## Comparing maximum zone-centre phonon frequency without LO shift and mean nearest-neighbour distance across crystals that contain lead

This table lists the maximum zone-centre phonon frequency without LO shift and mean nearest-neighbour distance of 8 crystals that contain lead. The values were calculated with r2SCAN in GPAW. Unlike the other values, the mean atomic mass is not a result of the calculations. It is taken from the formula.

```
crystal              mean atomic mass (u)  max. phonon at Γ, no LO shift (cm⁻¹)  mean nearest-neighbour distance (Å)
SiGe2Pb (P-4m2)                      95.1                                 363.5                                 2.52
Sn2PbS3 (P-3m1)                      90.1                                 234.9                                 2.92
GePb (zinc blende)                  139.9                                 185.6                                 2.74
Ge2PbSe3 (P-3m1)                     98.2                                 183.8                                 2.87
Au2Pb (cubic Laves)                 200.4                                 183.2                                 3.02
Pb4Se3S (P4/mmm)                    137.2                                 174.2                                 3.04
Sn2PbSe3 (P-3m1)                    113.6                                 158.4                                 3.02
LaPb2 (P6/mmm)                      184.4                                  85.8                                 3.33
```

In most cases, a larger mean nearest-neighbour distance goes with a lower maximum zone-centre phonon frequency without LO shift. Comparing Sn2PbS3 and GePb shows an exception. The mean nearest-neighbour distance is larger for Sn2PbS3 (2.92 Å) than for GePb (2.74 Å). The maximum zone-centre phonon frequency without LO shift, however, is higher for Sn2PbS3 (234.9 cm⁻¹) than for GePb (185.6 cm⁻¹). Among these crystals, the mean nearest-neighbour distance is largest for LaPb2, with 3.33 Å. It is smallest for SiGe2Pb, with 2.52 Å.